# Table of density of states near the Fermi level and mean nearest-neighbour distance for crystals that contain palladium

Listed here are the density of states near the Fermi level and mean nearest-neighbour distance of 9 crystals that contain palladium, each value calculated with r2SCAN in GPAW 26.7.0.

\begin{tabular}{lrrr}
\hline
crystal & structure & DOS within 0.2 eV of the Fermi level (states/eV per atom) & mean nearest-neighbour distance (Å) \\
\hline
ZrAlPd2 & Heusler & 0.639 & 2.78 \\
HfAlPd2 & Heusler & 0.552 & 2.77 \\
Cu2PdSn & P-6m2 & 0.437 & 2.50 \\
HgPdPb4 & I422 & 0.397 & 3.05 \\
LiPd2Si & Heusler & 0.397 & 2.57 \\
PdPtS2 & P-3m1 & 0.377 & 2.51 \\
Ni2PdPtSi4 & Pm & 0.246 & 2.34 \\
Al3Pd2 & P-3m1 & 0.216 & 2.54 \\
CoNiPdSi6 & Imm2 & 0.137 & 2.33 \\
\hline
\end{tabular}

The mean nearest-neighbour distance ranges from 2.33 Å for CoNiPdSi6 to 3.05 Å for HgPdPb4. In most pairs of crystals, the one with the higher density of states near the Fermi level also has the larger mean nearest-neighbour distance. The tendency does not hold for HfAlPd2 and HgPdPb4. The density of states near the Fermi level of HfAlPd2 is higher (0.552 states/eV per atom against 0.397 states/eV per atom), but its mean nearest-neighbour distance (2.77 Å) is smaller than that of HgPdPb4 (3.05 Å).